# Films with (111) faces that contain iron, calculated maximum atomic spin moment, work function and density of states near the Fermi level

The table lists maximum atomic spin moment, work function and density of states near the Fermi level for 6 films with (111) faces that contain iron, calculated with LDA in SIESTA 5.4.2. Structures had been relaxed with PBE before these calculations.

```
crystal	crystal structure	film	max. spin moment of an atom (μB)	work function (eV)	DOS within 0.2 eV of the Fermi level (states/eV per atom)
Ga2Fe3Pt3(111)	–	8 Å, Pt at the surface	2.6	5.13	0.78
Ga2Fe3Ni3(111)	–	8 Å, Ni at the surface	2.4	4.85	0.86
GaFe3(111)	–	8 Å, Fe at the surface	2.5	4.89	0.97
Fe(111)	bcc	6.5 Å	3.0	3.89	1.20
FeNi3(111)	Cu3Au type	4.1 Å	2.9	5.03	1.27
Mn3Ga2Fe3(111)	–	8 Å, Mn at the surface	3.2	4.54	1.28
```

The density of states near the Fermi level is highest for Mn3Ga2Fe3(111), at 1.28 states/eV per atom, and lowest for Ga2Fe3Pt3(111), at 0.78 states/eV per atom. Crystals with a higher density of states near the Fermi level mostly have a larger maximum atomic spin moment as well. The trend fails for Ga2Fe3Ni3(111) against Ga2Fe3Pt3(111). Density of states near the Fermi level: 0.86 states/eV per atom and 0.78 states/eV per atom. Maximum atomic spin moment: 2.4 μB and 2.6 μB. So Ga2Fe3Ni3(111) has the higher density of states near the Fermi level, yet its maximum atomic spin moment is smaller.